For 10 crystals of space group Imm2 that contain phosphorus, the mean nearest-neighbour distance and minimum direct gap are given in the following table. The values were obtained from calculations with PBEsol+D3(BJ) in SIESTA 5.4.2.

```
crystal    mean nearest-neighbour distance (Å)  minimum direct gap (eV)
Ga7Sb4P3                                 2.489                    0.190
Al3As2P                                  2.392                    1.483
Ga2InP3                                  2.377                    1.449
Ga3As2P                                  2.383                    1.062
Al2BP3                                   2.111                    0.930
Al2GaP3                                  2.355                    1.748
AlIn2As2P                                2.505                    0.682
P3N5                                     1.675                    2.872
Al7Sb4P3                                 2.501                    0.634
Al2InP3                                  2.380                    1.506
```

For AlIn2As2P, the mean nearest-neighbour distance is largest in the table, at 2.505 Å. For P3N5, it is smallest, at 1.675 Å. When the crystals are compared in pairs, the one with the larger minimum direct gap usually has the smaller mean nearest-neighbour distance. The trend does not hold everywhere. Compared with Al2BP3, Al3As2P has a larger minimum direct gap (1.483 eV against 0.930 eV), but its mean nearest-neighbour distance is larger (2.392 Å against 2.111 Å).